These 7 films with (100) faces are listed with their density of states near the Fermi level and work function, which we calculated with PBEsol in CP2K 2026.2. The atoms sit where a prior LDA relaxation put them.

\begin{tabular}{lrrrr}
\hline
crystal & crystal structure & film & DOS within 0.2 eV of the Fermi level (states/eV per atom) & work function (eV) \\
\hline
Ni4PdSi2Ge(100) & – & 9 Å, Pd at the surface & 0.5 & 4.9 \\
Ni2SiGe(100) & – & 9 Å, Ge at the surface & 0.4 & 4.7 \\
TiSi(100) & Cmmm & 9.0 Å & 0.8 & 4.0 \\
NbAs2(100) & C2/m & 4.0 Å & 0.7 & 5.0 \\
ZrHfC(100) & Pmn2\_1 & 8.3 Å & 0.6 & 3.2 \\
Ni4Si2GeSn(100) & – & 9 Å, Sn at the surface & 0.3 & 4.4 \\
Ni4PtSi2Ge(100) & – & 9 Å, Pt at the surface & 0.5 & 5.2 \\
\hline
\end{tabular}

Sorting by density of states near the Fermi level does not put the work function in any recognisable order. Looking at density of states near the Fermi level, the range runs from 0.3 states/eV per atom for Ni4Si2GeSn(100) up to 0.8 states/eV per atom for TiSi(100).